# Crystals of three elements: elastic constant C11, elastic constant C13, elastic constant C33 and mean nearest-neighbour distance

What follows is a table of 12 crystals of three elements together with their elastic constant C11, elastic constant C13, elastic constant C33 and mean nearest-neighbour distance. The values are not measured but calculated, using MACE-MPA-0 as implemented in MACE.

```
crystal    structure  C11 (GPa)  C13 (GPa)  C33 (GPa)  mean nearest-neighbour distance (Å)
TaVN2          P-6m2      456.4        126     529.68                               2.1416
Ta2Nb2C3         R3m      516.9        190     451.59                               2.1972
Y2ScN3         P-3m1      346.9         82     369.33                               2.3791
Sc5PN4          R-3m      312.4         95     314.58                               2.2785
Pd2SiGe         Pmm2      137.3         93     259.46                               2.5294
Si5Ge2C3         R3m      139.6         85     253.98                               1.9955
Mg4MnO5       I4/mmm      287.7         92     203.40                               2.1385
CoCu9Pt2      P4/mmm      187.8        132     183.83                               2.5824
Na3AgO2         R-3c       53.2         26     133.10                               2.1968
Co4Ag5Sn3       P3m1      164.3         71     109.02                               2.6580
MgTeO             R3       75.1         44      60.30                               2.1056
ZnGeSe3          R-3       90.4          8      19.42                               2.4545
```

No clear connection between the mean nearest-neighbour distance and the elastic constant C33 can be made out in this table. The largest mean nearest-neighbour distance in the table belongs to Co4Ag5Sn3 and the smallest to Si5Ge2C3, the two values being 2.6580 Å and 1.9955 Å.